Computed values of mean nearest-neighbour distance and density for crystals that contain osmium

Listed here are 11 crystals that contain osmium together with their mean nearest-neighbour distance and density, each value having been calculated at the r2SCAN level in VASP.

```
crystal            mean nearest-neighbour distance (Å)  density (g/cm³)
TiOs2 (P6_3/mmc)                                2.6358             15.2
ScOs2 (P6_3/mmc)                                2.6927             14.2
Os2As2O7 (Fd-3m)                                2.0151              8.6
RuOs (WC type)                                  2.6604             17.6
Cd3Os4Si3 (C2/m)                                2.5155             12.9
OsSe2 (Pa-3)                                    2.4858             10.8
LaOs2Si2 (I4/mmm)                               2.5720             10.6
Ca2OsH6 (Fm-3m)                                 1.9033              4.9
Al8FeRuOs2 (Pm)                                 2.5472              7.6
OsPbAsP (P3m1)                                  2.4224              8.4
LuOs2Si2 (I4/mmm)                               2.5322             12.4
```

As a rule, those crystals whose density is higher also have a mean nearest-neighbour distance that is larger. An exception is Cd3Os4Si3 compared with LaOs2Si2. Its density is higher: 12.9 g/cm³ versus 10.6 g/cm³. Its mean nearest-neighbour distance is smaller: 2.5155 Å versus 2.5720 Å.